This table holds lattice parameter b and lattice parameter a of 10 crystals of space group I2_12_12_1 that contain antimony, all worked out by calculation in VASP with r2SCAN.

```
crystal,b (Å),a (Å)
CdSnBiSb,6.71,6.5806
MgSnSbP,6.28,6.1136
MgGeSbAs,6.25,6.1148
MgSiSbAs,6.22,6.0740
CdSiSbAs,6.21,6.0720
HgSiSbAs,6.19,6.0839
ZnPbSbAs,6.17,6.1642
ZnSnSbAs,6.09,6.0843
AlGaSbAs,5.92,5.9203
ZnSiSbAs,5.87,5.8116
```

A larger lattice parameter b tends to go with a larger lattice parameter a, though not in every case. MgSiSbAs and ZnPbSbAs are an exception. The lattice parameter b of MgSiSbAs, 6.22 Å, exceeds that of ZnPbSbAs, 6.17 Å, yet the lattice parameter a of MgSiSbAs is smaller: 6.0740 Å against 6.1642 Å. A further exception is CdSiSbAs against ZnSnSbAs. Its lattice parameter b is larger, 6.21 Å to 6.09 Å, but its lattice parameter a, 6.0720 Å, is smaller than the 6.0843 Å of ZnSnSbAs. Taking the 3 crystals that contain tin, the lattice parameter a averages 6.2595 Å, against 6.0344 Å for the remainder.